### Table of refractive index, mean nearest-neighbour distance and effective hole mass for crystals of four elements

This table gives calculated refractive index, mean nearest-neighbour distance and effective hole mass for 7 crystals of four elements. The method is PBE, and the program is VASP.

| crystal | long-wavelength refractive index | mean nearest-neighbour distance (Å) | hole mass (mₑ) |
|---|---|---|---|
| LiTa2AgO6 (Cmmm) | 2.5 | 2.10 | 0.9 |
| CaTi2PbO6 (P4mm) | 2.3 | 1.98 | 0.8 |
| Hf2TiSiO8 (I-4m2) | 2.1 | 1.79 | 4.8 |
| Sr4H4Br3Cl (I4mm) | 1.9 | 2.74 | 0.8 |
| MgAlInO4 (R3m) | 1.9 | 1.96 | 2.6 |
| MgZnSiO4 (Imma) | 1.9 | 1.80 | 1.2 |
| Li2MgC2O6 (R-3) | 1.6 | 1.49 | 4.7 |

Crystals with a larger mean nearest-neighbour distance mostly have a smaller effective hole mass. Compare LiTa2AgO6 with CaTi2PbO6: a larger mean nearest-neighbour distance for LiTa2AgO6 (2.10 Å against 1.98 Å) comes with a larger effective hole mass (0.9 mₑ against 0.8 mₑ). With almost equal mean nearest-neighbour distances (1.98 Å and 1.96 Å), CaTi2PbO6 and MgAlInO4 still differ clearly in effective hole mass, at 0.8 mₑ and 2.6 mₑ.